# Computed maximum zone-centre phonon frequency without LO shift and mean nearest-neighbour distance of crystals of space group P2/m

This table gives calculated values of the maximum zone-centre phonon frequency without LO shift and mean nearest-neighbour distance for 10 crystals of space group P2/m. The calculations used EAM and were carried out in LAMMPS 22 Jul 2025.

| crystal | max. phonon at Γ, no LO shift (cm⁻¹) | mean nearest-neighbour distance (Å) |
|---|---|---|
| TiTaAl2 | 282 | 2.8036 |
| TaW2Mo | 243 | 2.7468 |
| FeCo2Pd | 282 | 2.5901 |
| FeCo2Pt | 279 | 2.5506 |
| Ni2PdPt | 272 | 2.6037 |
| Ni3CuPt2 | 274 | 2.5333 |
| Fe2Ni8PdPt | 300 | 2.4847 |
| FeCo2Ni | 313 | 2.5048 |
| TaW3 | 219 | 2.7400 |
| CoNi2Pt | 289 | 2.5360 |

Of all the entries, TiTaAl2 shows the largest mean nearest-neighbour distance (2.8036 Å), while Fe2Ni8PdPt shows the smallest mean nearest-neighbour distance (2.4847 Å). Crystals with a higher maximum zone-centre phonon frequency without LO shift generally have a smaller mean nearest-neighbour distance, although the relation is not strict. One deviation concerns TiTaAl2 and Ni2PdPt. The maximum zone-centre phonon frequency without LO shift is higher for TiTaAl2, at 282 cm⁻¹ against 272 cm⁻¹, but the mean nearest-neighbour distance of TiTaAl2, 2.8036 Å, is larger than that of Ni2PdPt, 2.6037 Å. For the crystals FeCo2Ni 2.5048 Å, FeCo2Pd 2.5901 Å, FeCo2Pt 2.5506 Å, related by substitution of one element down a group of the periodic table, the mean nearest-neighbour distance follows no monotonic course.